Results for point defects in crystals that contain iodine, maximum shift of a host atom and gap between filled and empty levels

Below you'll find maximum shift of a host atom and gap between filled and empty levels of 7 point defects in crystals that contain iodine, as calculated with PBE in Quantum ESPRESSO 7.5.

| crystal | crystal structure | defect | max. shift of a host atom (Å) | gap between filled and empty levels (eV) |
|---|---|---|---|---|
| LiPbIO | C2/m | I interstitial, cell of 25 atoms | 1.422 | 0.276 |
| LiIO3 | P6_3 | Li vacancy, cell of 29 atoms | 0.547 | 0.000 |
| Cs2HgPdI6 | I4/mmm | Hg-on-Pd antisite, cell of 40 atoms | 0.237 | 0.373 |
| Na3ICl2 | P-3m1 | H interstitial, +2.4% biaxial strain in the (0001) plane, cell of 25 atoms | 0.151 | 1.308 |
| SrI2 | fluorite | Sr vacancy, cell of 23 atoms | 0.111 | 0.000 |
| Cs4I3Br | Im-3m | I-on-Br antisite, cell of 32 atoms | 0.070 | 3.768 |
| Y3C2I | P-3m1 | I vacancy, cell of 23 atoms | 0.019 | 0.000 |

For these crystals, knowing the maximum shift of a host atom tells you little about the gap between filled and empty levels.